# Point defects in crystals that contain selenium: calculated defect formation energy, outward shift of the neighbours, gap between filled and empty levels and maximum shift of a host atom

This table collects the defect formation energy, outward shift of the neighbours, gap between filled and empty levels and maximum shift of a host atom of 10 point defects in crystals that contain selenium. Each value was calculated in GPAW 26.7.0 with PBEsol.

```
crystal      crystal structure                                             defect  defect formation energy (eV)  mean outward shift of neighbours (Å)  gap between filled and empty levels (eV)  max. shift of a host atom (Å)
Ge6TeSe2S3                P3m1  Te-on-Se antisite (site 1 of 2), cell of 36 atoms                         0.483                                   0.1                                     0.248                           0.13
PtSeS                        –          Pt-on-S antisite, sheet, cell of 36 atoms                         2.268                                   0.0                                     1.388                           0.03
InBiSe3                      –                Bi vacancy, sheet, cell of 19 atoms                         2.607                                   0.4                                     0.000                           2.34
Zn2Cd2TeSe3               P3m1        Cd vacancy (next to 4 Se), cell of 31 atoms                         2.858                                  -0.2                                     0.000                           0.28
Al2TeSe                      –         Se-on-Te antisite, sheet, cell of 36 atoms                        -0.870                                  -0.1                                     1.612                           0.09
Al2Se3                      Cc         Se vacancy (site 2 of 3), cell of 29 atoms                         1.897                                   0.0                                     1.457                           1.20
Zn2SeS                     R3m                 S-on-Se antisite, cell of 28 atoms                        -0.356                                  -0.1                                     1.494                           0.09
Ga8Se5S3                     –  Ga vacancy (site 1 of 8), sheet, cell of 31 atoms                         2.636                                  -0.3                                     0.000                           1.36
CdPbTeSe                   R3m                       Pb vacancy, cell of 27 atoms                         1.549                                   0.1                                     0.000                           0.14
Pb2SeS                    R-3m                       Pb vacancy, cell of 27 atoms                         2.264                                   0.1                                     0.000                           0.18
```

The table shows a tendency for the defect formation energy to be lower in crystals whose gap between filled and empty levels is larger. The trend does not hold for the Pt-on-S antisite in PtSeS and the Pb vacancy in CdPbTeSe. Although the gap between filled and empty levels of the Pt-on-S antisite in PtSeS is larger, at 1.388 eV compared with 0.000 eV, its defect formation energy is higher: 2.268 eV against 1.549 eV. A further exception is the Se vacancy in Al2Se3 against the Te-on-Se antisite in Ge6TeSe2S3: its gap between filled and empty levels is larger (1.457 eV against 0.248 eV), yet its defect formation energy is higher (1.897 eV against 0.483 eV).

Defect energies here refer to neutral defects and to atoms exchanged with the pure elements.